The 13 crystals of space group P4_2/mnm in the table were treated with PBE in CP2K 2026.2, and their mean nearest-neighbour distance and band gap are given as calculated. The mean atomic mass requires no calculation, since the formula alone fixes it.

| crystal | mean nearest-neighbour distance (Å) | band gap (eV) | mean atomic mass (u) |
|---|---|---|---|
| Ga3Re | 2.521 | 0.0 | 99 |
| Ga3Ir | 2.478 | 0.0 | 100 |
| TiNi4As2 | 2.406 | 0.0 | 62 |
| Ga3Fe | 2.390 | 0.4 | 66 |
| Ga3Co | 2.381 | 0.0 | 67 |
| CdO | 2.206 | 0.0 | 64 |
| In2MoO6 | 1.990 | 0.7 | 47 |
| MgO | 1.983 | 3.0 | 20 |
| TcO2 | 1.952 | 0.0 | 43 |
| Ga2MoO6 | 1.942 | 0.5 | 37 |
| VO2 | 1.924 | 0.0 | 28 |
| Al2MoO6 | 1.902 | 0.7 | 27 |
| CoP2O6 | 1.762 | 0.2 | 24 |

- No crystal in the table exceeds Ga3Re in mean nearest-neighbour distance, at 2.521 Å, and none falls below CoP2O6, at 1.762 Å.
- Crystals with a higher mean atomic mass tend to have a larger mean nearest-neighbour distance as well.
- The trend does not hold for VO2 relative to MgO. The mean atomic mass is higher for VO2 (28 u) than for MgO (20 u), while the mean nearest-neighbour distance is smaller for VO2 (1.924 Å) than for MgO (1.983 Å).
- The mean nearest-neighbour distance increases steadily down the group in Al2MoO6 1.902 Å, Ga2MoO6 1.942 Å, In2MoO6 1.990 Å.

Band gaps calculated with PBE are usually smaller than measured ones.